Computed transverse speed of sound, elastic constant C12, mean nearest-neighbour distance and minimum optical phonon frequency for a set of crystals of space group P3m1

This step of the workflow collects the transverse speed of sound, elastic constant C12, mean nearest-neighbour distance and minimum optical phonon frequency of 17 crystals of space group P3m1, each calculated with PET-MAD-S 1.6 using UPET 0.3.1.

| crystal | transverse speed of sound (km/s) | C12 (GPa) | mean nearest-neighbour distance (Å) | min. optical phonon at Γ (cm⁻¹) |
|---|---|---|---|---|
| HgZnTe2 | 1.433 | 33.01 | 2.70 | 27.4 |
| Al2GaP3 | 4.039 | 47.95 | 2.37 | 84.4 |
| MgZn2Cd3S6 | 2.214 | 50.04 | 2.42 | 28.4 |
| Zn4TeSeS2 | 2.467 | 44.61 | 2.39 | 26.7 |
| MgCuSe2 | 1.829 | 43.43 | 2.44 | 56.9 |
| InAlN2 | 3.907 | 115.43 | 1.95 | 70.7 |
| Pb3TeSeS | 1.727 | 26.60 | 3.08 | 35.1 |
| Al2InPN2 | 3.818 | 69.90 | 2.04 | 112.6 |
| InB3N4 | 5.149 | 84.26 | 1.60 | 127.7 |
| Ge5PbC6 | 4.231 | 84.58 | 1.99 | 59.8 |
| GaBP2 | 4.636 | 56.65 | 2.08 | 135.6 |
| HfTiNbN3 | 3.681 | 118.94 | 2.17 | 110.4 |
| AlWCN | 3.283 | 160.18 | 1.95 | 160.3 |
| Zn5HgTe3S3 | 2.101 | 40.18 | 2.47 | 23.8 |
| Al3In3Sb4P2 | 2.344 | 34.34 | 2.57 | 27.9 |
| ZnHgS2 | 1.825 | 48.63 | 2.39 | 38.1 |
| Al4Sb2AsP | 3.000 | 41.19 | 2.51 | 47.2 |

Looking at the minimum optical phonon frequency column, AlWCN comes out on top with 160.3 cm⁻¹ and Zn5HgTe3S3 at the bottom with 23.8 cm⁻¹. In this table, a higher minimum optical phonon frequency mostly goes along with a smaller mean nearest-neighbour distance.

One exception is Al4Sb2AsP compared with Zn4TeSeS2: its minimum optical phonon frequency is higher, 47.2 cm⁻¹ against 26.7 cm⁻¹, but its mean nearest-neighbour distance of 2.51 Å is larger than the 2.39 Å of Zn4TeSeS2. Likewise, Pb3TeSeS has a higher minimum optical phonon frequency than Zn5HgTe3S3 (35.1 cm⁻¹ and 23.8 cm⁻¹), while its mean nearest-neighbour distance is larger than that of Zn5HgTe3S3 (3.08 Å and 2.47 Å). Taken together, the 5 crystals in the table that contain nitrogen have a mean minimum optical phonon frequency of 116.3 cm⁻¹. For the other crystals, the mean is 49.3 cm⁻¹. Whether each of these crystals can be made is not something these calculations show, and some exist only on paper.